Below are distance to the site's neighbours and change in volume per atom of 8 point defects in crystals that contain oxygen. None of the values is measured. They were computed in the unnamed code with PBEsol.

| crystal | crystal structure | defect | mean distance to neighbours (Å) | change in volume (%) |
|---|---|---|---|---|
| Zr3GeO8 | I-42m | V-doped, cell of 24 atoms | 2.11 | -3.20 |
| Mg3Zn2CdO6 | P3m1 | 4.17% N | 2.13 | 0.29 |
| ScVO4 | I4_1/amd | W-doped, cell of 36 atoms | 1.77 | 1.79 |
| Ta2O5 | Pmmn | 12.5% In | 2.14 | 2.71 |
| MgO | rock salt | Pb-doped, cell of 54 atoms | 2.34 | 3.98 |
| NbInO4 | P2/c | S-doped, cell of 24 atoms | 2.39 | 4.51 |
| LiNbO3 | R-3 | Hg-doped, cell of 40 atoms | 2.42 | 4.82 |
| CaSiO3 | cubic perovskite | Se-doped, cell of 40 atoms | 2.17 | 6.29 |

The change in volume per atom and the distance to the site's neighbours tend to rise together. Crystals with a larger change in volume per atom mostly have a larger distance to the site's neighbours. Se-doped CaSiO3 goes against this trend. Its change in volume per atom is larger than that of S-doped NbInO4, 6.29 % against 4.51 %. Yet its distance to the site's neighbours is smaller, 2.17 Å against 2.39 Å. At the top of the distance to the site's neighbours range is Hg-doped LiNbO3, with 2.42 Å. At the bottom is W-doped ScVO4, with 1.77 Å.